Listed below are 10 crystals of space group Pm together with their mean nearest-neighbour distance and density. These values were obtained from calculations with PBE performed in CP2K. The mean atomic mass required no calculation of the crystal and was obtained from the formula alone.

| crystal | mean nearest-neighbour distance (Å) | density (g/cm³) | mean atomic mass (u) |
|---|---|---|---|
| Si3P2N2 | 1.9468 | 3.019 | 25 |
| Ge2SiN4 | 1.8008 | 4.512 | 33 |
| Si2GeC | 2.0375 | 3.842 | 35 |
| NbMoSi2Ge2 | 2.5807 | 6.798 | 65 |
| CoNi2PdGe4 | 2.3868 | 8.241 | 72 |
| Hf3NiSi4 | 2.4834 | 8.959 | 88 |
| Pd2PtIrSi4 | 2.4245 | 9.876 | 89 |
| Pd3PtSi2Ge2 | 2.4814 | 9.253 | 89 |
| Pd3Pt5Si8 | 2.4485 | 10.299 | 95 |
| TaNbTe5 | 2.7237 | 5.934 | 130 |

- The largest mean nearest-neighbour distance in the table was found for TaNbTe5 (2.7237 Å), the smallest for Ge2SiN4 (1.8008 Å).
- The mean nearest-neighbour distance and the mean atomic mass tended to rise together: where the mean nearest-neighbour distance was larger, the mean atomic mass was usually higher as well.
- An exception to this tendency was NbMoSi2Ge2: its mean nearest-neighbour distance was larger than that of Pd2PtIrSi4 (2.5807 Å against 2.4245 Å), yet its mean atomic mass was lower (65 u against 89 u).
- A further exception was Hf3NiSi4, which had a larger mean nearest-neighbour distance than Pd3Pt5Si8 (2.4834 Å against 2.4485 Å), yet its mean atomic mass of 88 u was lower than that of Pd3Pt5Si8, at 95 u.